Calculated densities for 18 crystals of space group P4_2/mmc. Method PBE, program unnamed. Mean atomic mass is not a calculated result. It follows from the formula. With PBE, volumes usually come out a little large and densities a little low compared with measurement.

```
crystal,density (g/cm³),mean atomic mass (u)
Os2W,17.857,188.10
WGe,7.948,128.24
SnTe,4.711,123.16
PtS,9.894,113.57
As2Te,5.436,92.48
PtS2,6.354,86.40
Se,4.657,78.97
BeGe2,2.871,51.42
SnO2,4.091,50.24
ZrH,5.850,46.12
Si2Br,2.284,45.36
AlGaN,3.187,36.90
S,1.498,32.06
P,2.898,30.97
Si,2.191,28.09
P2C,2.287,24.65
Al2O,2.150,23.32
AlO,3.186,21.49
```

The highest density belongs to Os2W (17.857 g/cm³) and the lowest to S (1.498 g/cm³). In most rows a higher mean atomic mass goes with a higher density. Exception: S has the higher mean atomic mass (32.06 u vs 21.49 u for AlO), but its density is lower (1.498 g/cm³ vs 3.186 g/cm³). Although the atoms of S are heavier than those of AlO, S is less dense, because each atom takes up more room (35.53 Å³ against 11.20 Å³).